# Table of band gaps for crystals of three elements

We calculate the band gaps of 9 crystals of three elements. We use HSE06+D3(BJ) and run the calculations in VASP 6.6.1. The table below shows the results. The geometries are those relaxed with PBEsol, not with the method used for the values. No calculation gives the mean atomic mass. We take it from the formula.

```
crystal           mean atomic mass (u)  band gap (eV)
Al3AsP2 (P3m1)                      36           2.03
RbCuO (I4/mmm)                      55           2.83
Na7AgO4 (R-3m)                      28           2.07
Al3GaP4 (P-43m)                     34           2.31
CuBiO2 (Pnma)                       76           1.53
SiPbC2 (P-4m2)                      65           1.90
CdAs2O6 (P-31m)                     40           3.97
MgSiN2 (P3m1)                       20           2.87
Mg2SiO4 (spinel)                    20           6.81
```

As a rule, a larger band gap comes with a lower mean atomic mass. The rule is a tendency, not a law. An exception is CdAs2O6 against Na7AgO4. Its band gap is larger (3.97 eV against 2.07 eV), yet its mean atomic mass is higher (40 u against 28 u). RbCuO and Al3AsP2 give one more counterexample. Here RbCuO has the larger band gap: 2.83 eV versus 2.03 eV. But the mean atomic mass of RbCuO is 55 u, and that value is higher than the 36 u of Al3AsP2. The mean band gap is 3.86 eV for the 3 crystals that contain silicon and 2.46 eV for all others.